The table below lists the gap between filled and empty levels and defect formation energy of 9 oxygen interstitials in crystals that contain oxygen, all calculated with PBEsol in VASP.

```
crystal,crystal structure,defect,gap between filled and empty levels (eV),defect formation energy (eV)
ZrHfSi2O8,I-4m2,"O interstitial, cell of 37 atoms",3.757,2.197
MgGa2O4,spinel,"O interstitial, cell of 29 atoms",2.377,1.995
AlGaIn2O6,P-6m2,"O interstitial, cell of 31 atoms",2.053,1.719
In2O3,Ia-3,"O interstitial, cell of 41 atoms",0.648,1.618
BaTi2PbO6,Pmm2,"O interstitial, cell of 31 atoms",1.547,1.446
Sc2O3,R-3c,"O interstitial, cell of 41 atoms",3.818,1.159
Ge2N2O,Cmc2_1,"O interstitial, cell of 31 atoms",2.161,0.821
ZrTi3O8,Pm,"O interstitial, cell of 25 atoms",2.765,0.622
Ta2NbSbO10,Cm,"O interstitial, cell of 29 atoms",2.274,0.448
```

The gap between filled and empty levels is largest for the O interstitial in Sc2O3, at 3.818 eV, and smallest for the O interstitial in In2O3, at 0.648 eV. Comparing the defect formation energy with the gap between filled and empty levels row by row, no consistent pattern shows up. The defect energies are for neutral defects, with atoms exchanged with the pure elements.